**Results for density and mean nearest-neighbour distance of crystals of four elements**

This table contains 12 crystals of four elements. Their density and mean nearest-neighbour distance were computed in VASP 6.6.1 with r2SCAN. It should be kept in mind that the mean atomic mass is given by the formula alone.

| crystal | mean atomic mass (u) | density (g/cm³) | mean nearest-neighbour distance (Å) |
|---|---|---|---|
| Li2ZnSnS4 (I-42m) | 40.8 | 3.21 | 2.374 |
| K2GeSnBr6 (Pm) | 74.9 | 3.53 | 2.746 |
| Ti5AlSiC3 (R3m) | 33.0 | 4.30 | 2.242 |
| Al3In3Sb4P2 (P3m1) | 81.2 | 4.64 | 2.574 |
| Si4Ge4PbC (R3m) | 62.2 | 4.92 | 2.303 |
| In8Sb3As2P3 (Pm) | 95.4 | 5.31 | 2.625 |
| Al2Ga3In5Sb10 (Pm) | 102.7 | 5.32 | 2.716 |
| Sr3HfNb2O9 (Cmmm) | 51.4 | 6.37 | 2.190 |
| In3BiTe4Se2 (Imm2) | 122.2 | 6.87 | 3.017 |
| Mn3Fe3Sb2P (P-6) | 67.4 | 7.65 | 2.387 |
| Nb3AlPtMo3 (R3) | 98.6 | 10.05 | 2.587 |
| NbAlCoPt (Pmmm) | 93.5 | 10.85 | 2.637 |

A tendency is seen for the mean atomic mass to rise with the mean nearest-neighbour distance: a larger mean nearest-neighbour distance mostly goes with a higher mean atomic mass. An exception is found in K2GeSnBr6 and Nb3AlPtMo3: the mean nearest-neighbour distance of K2GeSnBr6 is larger (2.746 Å against 2.587 Å), yet its mean atomic mass is lower (74.9 u against 98.6 u). The largest mean nearest-neighbour distance in the table is found for In3BiTe4Se2 (3.017 Å), the smallest for Sr3HfNb2O9 (2.190 Å).